Computed values for crystals of space group P2_1/c that contain antimony: mean nearest-neighbour distance and lattice parameter b

For 8 crystals of space group P2_1/c that contain antimony, we collect here the mean nearest-neighbour distance and lattice parameter b as calculated with SevenNet-l3i5 using SevenNet.

| crystal | mean nearest-neighbour distance (Å) | b (Å) |
|---|---|---|
| Ba2Sb2O5 | 2.1441 | 7.62 |
| CdNiSb4 | 2.6308 | 6.64 |
| RuSbTe | 2.6364 | 6.59 |
| CdCoSb4 | 2.5989 | 6.55 |
| NaSb | 3.0840 | 6.54 |
| CoAgSb4 | 2.5816 | 6.46 |
| OsSbS | 2.4491 | 6.22 |
| FeSbS | 2.3303 | 5.91 |

No obvious connection between the lattice parameter b and the mean nearest-neighbour distance emerges from these values. At one end of the range sits Ba2Sb2O5, with a lattice parameter b of 7.62 Å. At the other end is FeSbS, with 5.91 Å.